Values of mean nearest-neighbour distance, band gap and density in crystals of four elements

The table covers 8 crystals of four elements. Their mean nearest-neighbour distance, band gap and density were obtained from calculations with HSE12 in VASP.

| crystal | structure | mean nearest-neighbour distance (Å) | band gap (eV) | density (g/cm³) |
|---|---|---|---|---|
| Ba2ZrSnO6 | Fm-3m | 2.238 | 6.6 | 6.77 |
| CdAg2GeTe4 | I-42m | 2.681 | 0.9 | 5.87 |
| CdAg2SnTe4 | I-42m | 2.786 | 0.9 | 5.86 |
| CdAg2SiTe4 | I-42m | 2.633 | 1.4 | 5.70 |
| GaCdAsSe | R3m | 2.501 | 1.4 | 5.49 |
| AlCdAsSe | R3m | 2.479 | 2.3 | 4.82 |
| MgGeSbAs | I2_12_12_1 | 2.544 | 1.2 | 4.43 |
| MgGeAsP | I2_12_12_1 | 2.408 | 2.2 | 3.65 |

Of all entries, the mean nearest-neighbour distance is largest for CdAg2SnTe4, at 2.786 Å, and smallest for Ba2ZrSnO6, at 2.238 Å. A larger band gap mostly goes with a smaller mean nearest-neighbour distance. Compare CdAg2SiTe4 and MgGeSbAs: band gap 1.4 eV and 1.2 eV, mean nearest-neighbour distance 2.633 Å and 2.544 Å. Despite the larger band gap, CdAg2SiTe4 has the larger mean nearest-neighbour distance. CdAg2SiTe4 2.633 Å, CdAg2GeTe4 2.681 Å, CdAg2SnTe4 2.786 Å: with one element moving down its group, the mean nearest-neighbour distance grows at every step. Calculations of this kind say nothing about synthesisability. Some of the crystals listed are known only on paper.